**Density and volume per atom computed for a set of crystals of three elements**

We calculated the density and volume per atom of 15 crystals of three elements with PBE. The runs were done in the unnamed plane-wave code. The table below collects the results.

| crystal | structure | density (g/cm³) | volume per atom (Å³) |
|---|---|---|---|
| BeCdO2 | P6_3/mmc | 6.38 | 9.98 |
| Ti2WC3 | P-3m1 | 8.53 | 10.24 |
| Zn2BeO3 | I4/mmm | 4.14 | 12.55 |
| PdRu5Si | P4/mmm | 10.53 | 14.42 |
| As2CO3 | P4/mmm | 3.72 | 15.63 |
| Al3B2As | P-62m | 2.87 | 17.14 |
| ZrTiGe4 | Amm2 | 6.81 | 17.46 |
| GeP2S4 | P4/mmm | 3.49 | 17.87 |
| Al3Ga2P5 | I-4m2 | 2.98 | 20.88 |
| Ta2NbO2 | P4/mmm | 7.72 | 20.93 |
| Au2TeS3 | I4/mmm | 7.24 | 23.63 |
| Zr2SeS2 | P4/mmm | 4.57 | 23.67 |
| Mg3BiSb | Pm-3m | 4.41 | 30.39 |
| TiTl2Te3 | P-3m1 | 7.31 | 31.77 |
| WCl4F2 | I4/mmm | 2.66 | 32.40 |

Among these crystals, the volume per atom is largest for WCl4F2 (32.40 Å³). It is smallest for BeCdO2 (9.98 Å³). No systematic dependence of the volume per atom on the density appears in these data.

We obtain density as mean atomic mass over volume per atom. A factor of 1.6605 converts u/Å³ to g/cm³. Averaged over the 4 crystals that contain oxygen, the volume per atom is 14.77 Å³. The other crystals give a mean of 21.81 Å³.